## Table of surface energy and mean nearest-neighbour distance for films with (11-20) faces

Here you find calculated surface energy and mean nearest-neighbour distance for 12 films with (11-20) faces. The method is PBEsol, and the program is the unnamed code.

```
crystal,crystal structure,film,surface energy (J/m²),mean nearest-neighbour distance (Å)
Hg(11-20),hcp,21.1 Å,0.270,3.11
AlGaPN(11-20),R3m,10.3 Å,0.363,1.94
ZnSnSbAs(11-20),R3m,6.4 Å,0.556,2.55
SnPb2Se3(11-20),P-3m1,6.4 Å,0.560,2.89
Si2GeC(11-20),R3m,6.8 Å,0.664,2.05
RuO3(11-20),P6_322,4.7 Å,0.774,1.75
CuAuSn2(11-20),P-6m2,10.6 Å,0.850,2.60
NiBi(11-20),NiAs type,10.3 Å,0.941,2.59
YAl2Si2(11-20),P-3m1,4.2 Å,1.188,2.55
LaCoO3(11-20),R-3c,10.8 Å,1.264,1.97
TiAs(11-20),P6_3/mmc,7.2 Å,1.580,2.47
TaNbC(11-20),P3m1,7.8 Å,3.535,2.11
```

Hg(11-20) has the largest mean nearest-neighbour distance in the table, with 3.11 Å. RuO3(11-20) has the smallest mean nearest-neighbour distance, with 1.75 Å. Mean nearest-neighbour distance and surface energy seem unrelated in this set of crystals. Neither follows the other in a clear way.